**Crystals that contain oxygen: band gaps**

Here we compare band gaps for 10 crystals that contain oxygen. The values come from calculations with LDA, run in FLEUR MaX-R8.1. The geometry was not relaxed here. That step used PBE beforehand. The calculations do not give the mean atomic mass. It follows directly from the formula. A known pattern: band gaps from LDA are usually smaller than in measurements.

| crystal | band gap (eV) | mean atomic mass (u) |
|---|---|---|
| LaCuSbO (P4/nmm) | 0.0 | 85.1 |
| InAuO3 (C2/c) | 1.1 | 72.0 |
| HfWO4 (Pc) | 0.0 | 71.1 |
| Ba2LaTaO6 (C2/m) | 3.5 | 69.1 |
| Zn2HgO3 (P3m1) | 0.0 | 63.2 |
| Sr2ZrHfO6 (I4/m) | 3.7 | 54.1 |
| ZnCdO2 (P-6m2) | 0.0 | 52.4 |
| TaPO4 (Cmmm) | 0.0 | 46.0 |
| Mg3HgO4 (Cmmm) | 0.6 | 42.2 |
| MgZnO2 (P4/mmm) | 1.4 | 30.4 |

Compare band gap with mean atomic mass. No clear pattern emerges in this table.